The table lists the volume per atom and transverse speed of sound of 6 crystals of two elements, calculated with MACE-MPA-0 in MACE 0.3.16.

| crystal | structure | volume per atom (Å³) | transverse speed of sound (km/s) |
|---|---|---|---|
| SrGe4 | I4/mmm | 23.3 | 1.296 |
| NbMo3 | R-3m | 16.3 | 3.225 |
| Nb3Al | R-3m | 17.6 | 2.776 |
| ScPd | CsCl type | 18.2 | 2.195 |
| PtW3 | Pm-3n | 15.5 | 2.029 |
| GaN | zinc blende | 11.7 | 4.055 |

The extremes of volume per atom are 23.3 Å³ for SrGe4 and 11.7 Å³ for GaN. As a rule, the transverse speed of sound is lower for the crystals whose volume per atom is larger. The tendency does not hold for Nb3Al and PtW3. Although Nb3Al has the larger volume per atom, 17.6 Å³ against 15.5 Å³, its transverse speed of sound of 2.776 km/s is higher than the 2.029 km/s of PtW3.